Point defects in crystals that contain gallium: gap between filled and empty levels and maximum atomic spin moment

This table collects the calculated gap between filled and empty levels and maximum atomic spin moment of 8 point defects in crystals that contain gallium. All values come from PBE calculations carried out in Quantum ESPRESSO.

```
crystal,crystal structure,defect,gap between filled and empty levels (eV),max. spin moment of an atom (μB)
ZnGa2O4,spinel,"N-doped, cell of 28 atoms",0.00,0.44
GaAlP2,R3m,"P vacancy (next to 3 Al and 1 Ga), cell of 27 atoms",0.03,0.13
Ga4GeO8,C2/m,"Zn-doped, cell of 26 atoms",0.00,0.16
MgGa2O4,spinel,"Mg vacancy, cell of 27 atoms",0.24,0.42
Al5GaN6,Cm,5.56% C,0.14,0.34
GaBiO3,R3c,16.7% N,0.10,0.42
Ga2CdO4,spinel,"Ga vacancy, cell of 27 atoms",0.00,0.39
Ga2NiO4,R3m,"Li-doped, cell of 28 atoms",0.00,1.53
```

Judged from this table, gap between filled and empty levels and maximum atomic spin moment are not related in any obvious manner.